# Crystals of three elements: minimum direct gaps

For 12 crystals of three elements, PBEsol0 calculations in PySCF 2.15.1 yield the minimum direct gaps shown in the table. The structures are relaxed with PBE first and then used as they are. Unlike the other columns, the mean atomic mass follows from the formula rather than from the calculations.

```json
[
  {"crystal": "Tl3SbTe3 (R3m)", "minimum direct gap (eV)": 1.6, "mean atomic mass (u)": 159.7},
  {"crystal": "Cd2HgSe3 (P3m1)", "minimum direct gap (eV)": 1.0, "mean atomic mass (u)": 110.4},
  {"crystal": "In2AsP (P-4m2)", "minimum direct gap (eV)": 1.0, "mean atomic mass (u)": 83.9},
  {"crystal": "CuAuCl2 (P3m1)", "minimum direct gap (eV)": 1.6, "mean atomic mass (u)": 82.9},
  {"crystal": "Al2GaSb3 (P3m1)", "minimum direct gap (eV)": 1.5, "mean atomic mass (u)": 81.5},
  {"crystal": "AlBSb2 (P-4m2)", "minimum direct gap (eV)": 1.2, "mean atomic mass (u)": 70.3},
  {"crystal": "Al4SbAs3 (R3m)", "minimum direct gap (eV)": 1.9, "mean atomic mass (u)": 56.8},
  {"crystal": "Al3As2P (P3m1)", "minimum direct gap (eV)": 3.5, "mean atomic mass (u)": 43.6},
  {"crystal": "SiSnC2 (P6_3mc)", "minimum direct gap (eV)": 4.5, "mean atomic mass (u)": 42.7},
  {"crystal": "Sc3InN4 (P-43m)", "minimum direct gap (eV)": 4.0, "mean atomic mass (u)": 38.2},
  {"crystal": "Si2SnC3 (P3m1)", "minimum direct gap (eV)": 3.4, "mean atomic mass (u)": 35.2},
  {"crystal": "AlBN2 (P3m1)", "minimum direct gap (eV)": 7.1, "mean atomic mass (u)": 16.5}
]
```

The mean atomic mass and the minimum direct gap mostly move in opposite directions across the table. The trend fails for Tl3SbTe3 against AlBSb2: Tl3SbTe3 leads in mean atomic mass (159.7 u against 70.3 u), but its minimum direct gap is larger (1.6 eV against 1.2 eV).